**Calculated work function, density of states near the Fermi level, mean nearest-neighbour distance and surface energy of films with (10-10) faces**

The table covers 12 films with (10-10) faces. Its columns give the work function, density of states near the Fermi level, mean nearest-neighbour distance and surface energy. Every value comes from a calculation with PBE in VASP.

```
crystal	crystal structure	film	work function (eV)	DOS within 0.2 eV of the Fermi level (states/eV per atom)	mean nearest-neighbour distance (Å)	surface energy (J/m²)
AgAu(10-10)	R-3m	4.2 Å	4.8	0.310	2.8476	0.787
ZrN(10-10)	NiAs type	13.8 Å	3.4	0.377	2.2641	2.039
Ta2VC3(10-10)	P-3m1	8.1 Å	4.2	0.429	2.0371	3.184
AlCu(10-10)	R-3m	4.0 Å	4.4	0.466	2.5114	1.104
Mg5In(10-10)	P-62m	19.2 Å	3.5	0.480	3.1446	0.719
VWN2(10-10)	P-3m1	9.7 Å	4.4	0.494	2.0539	2.075
Co2NiSi6(10-10)	P-3m1	6.6 Å	4.8	0.517	2.2919	1.812
YRe2(10-10)	P6_3/mmc	9.4 Å	3.1	0.640	2.7278	1.976
Ta2C(10-10)	CdI2 type	10.8 Å	3.7	0.700	2.1610	3.594
ScVC2(10-10)	R-3m	4.4 Å	3.8	0.744	1.9058	2.818
YMgTl(10-10)	P-62m	6.5 Å	3.2	1.143	2.9887	1.122
NiPd(10-10)	P-3m1	4.7 Å	5.1	1.868	2.4811	1.423
```

In mean nearest-neighbour distance, Mg5In(10-10) leads the table with 3.1446 Å. ScVC2(10-10) comes last with 1.9058 Å. Crystals with a higher surface energy mostly have a smaller mean nearest-neighbour distance. YRe2(10-10) is an exception. Its surface energy is higher than that of NiPd(10-10), 1.976 J/m² against 1.423 J/m². Yet its mean nearest-neighbour distance is larger, 2.7278 Å against 2.4811 Å.